Below are 7 crystals of space group Im-3m with their formation energy, lattice parameter a and bulk modulus, each calculated with PBE using the unnamed plane-wave code.

```
crystal	formation energy (eV/atom)	a (Å)	bulk modulus (GPa)
Li4Mg3Hg	-0.152	6.756	27.6
AlFe3Co4	-0.192	5.700	184.9
AlGa3Co4	-0.340	5.747	178.8
Al3FeCo4	-0.456	5.699	186.0
Li4Mg3Bi	-0.204	6.895	28.1
InSb7	0.201	7.587	55.7
Sc4Al3Cu	-0.397	6.730	78.8
```

InSb7 has the highest formation energy in the table (0.201 eV/atom), and Al3FeCo4 has the lowest (-0.456 eV/atom). Formation energy and lattice parameter a mostly rise together here. One exception: AlFe3Co4 has a higher formation energy than Sc4Al3Cu (-0.192 eV/atom against -0.397 eV/atom), while its lattice parameter a is smaller (5.700 Å against 6.730 Å).